Below are net spin moments per atom of 13 crystals that contain nitrogen. The values come from PBEsol calculations run in SIESTA 5.4.2. Before this step, each structure was relaxed with PBE. Mean atomic mass is not a calculated result. It follows from the formula.

| crystal | net moment per atom (μB) | mean atomic mass (u) |
|---|---|---|
| Cr4MoN5 (R-3m) | 1.03 | 37.4 |
| Fe2N (Pbcn) | 1.01 | 41.9 |
| Cr2MoN3 (Immm) | 0.76 | 40.3 |
| Ti2Cr2MoN5 (R3m) | 0.45 | 36.6 |
| ZrTi2Cr2N5 (R3m) | 0.43 | 36.1 |
| ZrTiCrN3 (Imm2) | 0.37 | 38.9 |
| Cr2MoN3 (P-62c) | 0.19 | 40.3 |
| TiIn3N4 (Pm-3m) | 0.11 | 56.0 |
| Mn3NiN (P-4m2) | 0.00 | 47.5 |
| Mn3SnN (P-4m2) | 0.00 | 59.5 |
| Mn3PdN (P-4m2) | 0.00 | 57.0 |
| Mn3SnN (R-3m) | 0.00 | 59.5 |
| TiNbN2 (P-6m2) | 0.00 | 42.2 |

A higher mean atomic mass generally goes with a smaller net spin moment per atom, though not in every case. An exception: Fe2N has a higher mean atomic mass than ZrTi2Cr2N5 (41.9 u, 36.1 u), while its net spin moment per atom of 1.01 μB is larger than the 0.43 μB of ZrTi2Cr2N5. Comparing TiIn3N4 with TiNbN2 gives a further exception. With 56.0 u, the mean atomic mass of TiIn3N4 is higher than the 42.2 u of TiNbN2, but the net spin moment per atom of TiIn3N4 is larger: 0.11 μB versus 0.00 μB.